## Results: band gap and effective electron mass for crystals that contain fluorine

The table below lists the band gap and effective electron mass of 14 crystals that contain fluorine, which I calculated with PBE in VASP. I did not relax the structures with the method used for these numbers. They were relaxed with PBEsol first. The mean atomic mass needs no calculation beyond the formula itself.

```
crystal	band gap (eV)	mean atomic mass (u)	electron mass (mₑ)
SrZnPF (P4/nmm)	0.9	50.7	0.25
Pb2OF5 (C2/m)	1.0	65.7	0.49
SrZnNF (P4/nmm)	1.4	46.5	0.30
CdF2 (P3_121)	2.3	50.1	0.36
Rb2MnF4 (I4/mmm)	2.3	43.1	0.49
ZnCd2F6 (Immm)	3.1	44.9	0.38
Ge2OF5 (C2/m)	3.2	32.0	0.58
MgPbF4 (P4/mmm)	3.8	51.2	0.91
PbF2 (Pnma)	4.3	81.7	0.88
Rb2ZnF4 (I4/mmm)	4.5	44.6	0.49
YOF (R-3m)	5.1	41.3	1.34
K2Na3F5 (I4/mmm)	5.9	24.2	0.58
Rb2MgF4 (I4/mmm)	6.6	38.7	0.49
BaF2 (Pnma)	7.1	58.4	0.78
```

As a rule in this table, a larger effective electron mass goes together with a larger band gap. An exception is MgPbF4: its effective electron mass is larger than that of Rb2MgF4 (0.91 mₑ against 0.49 mₑ), yet its band gap is smaller (3.8 eV against 6.6 eV). I split the table: the 4 crystals that contain zinc average 0.35 mₑ in effective electron mass, the remaining ones 0.69 mₑ. YOF has the largest effective electron mass in the table, 1.34 mₑ, and SrZnPF has the smallest effective electron mass, 0.25 mₑ.

The band gaps are PBE values, and these are usually smaller than measured ones.